The following table contains calculated values of the mean nearest-neighbour distance, formation energy and density for 14 crystals of space group P3m1. The calculations were carried out in MACE 0.3.16 with MACE-MPA-0+D3(BJ). The mean atomic mass in the table is not a result of the calculations but follows from the formula.

```
crystal    mean atomic mass (u)  mean nearest-neighbour distance (Å)  formation energy (eV/atom)  density (g/cm³)
ZnSiN2                       30                                1.784                     −0.6355             4.76
HfTi2SnO8                    43                                1.836                     −2.7309             2.63
ScAl2N3                      23                                1.932                     −1.5030             3.33
BaSiN2                       48                                1.943                     −0.3489             4.85
ScGa2N3                      38                                1.973                     −0.9634             5.10
MgCdO2                       42                                2.028                     −1.9541             4.96
Al2PN                        25                                2.034                     −0.8124             2.77
YScAlN3                      34                                2.199                     −1.6545             4.99
ZnHgSeS                      94                                2.420                     −0.4637             6.43
Ga4TeSeS2                    69                                2.430                     −0.5603             4.78
AlIn3P4                      62                                2.481                     −0.2511             4.22
Zn2TeSe                      84                                2.504                     −0.5100             5.47
MgZnCdSe3                    73                                2.528                     −0.8190             4.70
Mg2TeSe                      64                                2.622                     −1.0113             3.59
```

For most entries, a larger mean nearest-neighbour distance is accompanied by a higher mean atomic mass. An exception is found in Al2PN and HfTi2SnO8: Al2PN has the larger mean nearest-neighbour distance of the two (2.034 Å against 1.836 Å), yet its mean atomic mass is lower than that of HfTi2SnO8 (25 u against 43 u). The tendency is also not followed by YScAlN3 and BaSiN2. For YScAlN3, the mean nearest-neighbour distance (2.199 Å) is larger than for BaSiN2 (1.943 Å), but the mean atomic mass (34 u) is lower than for BaSiN2 (48 u).